Calculated change in volume per atom, distance to the site's neighbours and maximum gap near the Fermi level of point defects in crystals that contain silicon

Calculated values of change in volume per atom, distance to the site's neighbours and maximum gap near the Fermi level are given for 11 point defects in crystals that contain silicon. All calculations were carried out in VASP at the PBEsol level.

```
crystal  crystal structure                                                              defect  change in volume (%)  mean distance to neighbours (Å)  max. gap near the Fermi level (eV)
Ru2Si3               P-4c2                                                            12.5% Co                  -1.7                            2.354                                 0.6
Si                 diamond                                                             3.12% P                  -0.9                            2.331                                 0.4
SiC                 Cmc2_1  B-doped, +2% biaxial strain in the (11-20) plane, cell of 32 atoms                   0.2                            1.966                                 1.2
ZnSiAs2              I-42d                                                            12.5% Ga                   0.5                            2.433                                 1.1
SiGeO4                Cmmm                      12.5% N, −1% biaxial strain in the (001) plane                   0.9                            1.849                                 2.1
Si2GeN4                 Cc                                           C-doped, cell of 28 atoms                   1.2                            1.851                                 1.8
Si3GeO8               Pmmm                                          Ga-doped, cell of 48 atoms                   1.7                            1.929                                 3.7
Ge2SiN4             spinel                                          Sb-doped, cell of 56 atoms                   2.4                            1.993                                 1.6
HfSiC2                P3m1                                                             8.33% P                   3.9                            2.426                                 1.0
Si5GeN8                 Pm                                          Se-doped, cell of 28 atoms                   5.1                            2.295                                 3.0
SiGe3O8               P2/m                                                            6.25% Cl                  10.6                            2.338                                 1.4
```

Of the crystals listed, ZnSiAs2 with 12.5% Ga has the largest distance to the site's neighbours, 2.433 Å, and SiGeO4 with 12.5% N has the smallest distance to the site's neighbours, 1.849 Å. The distances to the site's neighbours roughly run against the maximum gaps near the Fermi level, with the smaller distances to the site's neighbours found mostly among the crystals of larger maximum gap near the Fermi level. A counterexample is ZnSiAs2 with 12.5% Ga, whose maximum gap near the Fermi level (1.1 eV) is larger than that of Si with 3.12% P (0.4 eV) but whose distance to the site's neighbours (2.433 Å) is larger than the value for Si with 3.12% P (2.331 Å). Ga-doped Si3GeO8 and SiGeO4 with 12.5% N likewise depart from the tendency. The maximum gap near the Fermi level of Ga-doped Si3GeO8 is larger (3.7 eV versus 2.1 eV), but its distance to the site's neighbours of 1.929 Å is larger than the 1.849 Å obtained for SiGeO4 with 12.5% N. A mean distance to the site's neighbours of 2.042 Å is obtained for the 6 crystals that contain germanium, compared with 2.302 Å for the others.